For 7 crystals of four elements we have calculated the net spin moment per atom and volume per atom with PBE+U, using VASP, and the results are collected in the following table. The mean atomic mass needs no calculation of this kind, since the formula determines it. Whether all of these crystals can be made is not something a calculation of this kind can show, and some are known only on paper.

```
crystal      structure  net moment per atom (μB)  mean atomic mass (u)  volume per atom (Å³)
CaGdPt2B2       Pmc2_1                      0.00                   102                 17.35
GdAlGa6Ag3        R-3c                      0.00                    84                 19.07
Ca3NiBiO6         C2/c                      0.09                    44                 14.71
RbVMnO4            R-3                      0.00                    36                 17.49
Li2TaFe3O8        C2/m                      0.36                    35                 11.25
Na4MgMn3F12       Cmmm                      0.25                    25                 14.26
Be2CoO3F          R-3c                      0.57                    21                 12.44
```

As a broad tendency, the crystals with the larger net spin moment per atom are those with the smaller volume per atom, but the tendency admits exceptions. Exceptions exist, and Be2CoO3F and Li2TaFe3O8 provide one. Although Be2CoO3F has the larger net spin moment per atom of the two, 0.57 μB against 0.36 μB, its volume per atom of 12.44 Å³ is larger than that of Li2TaFe3O8, 11.25 Å³.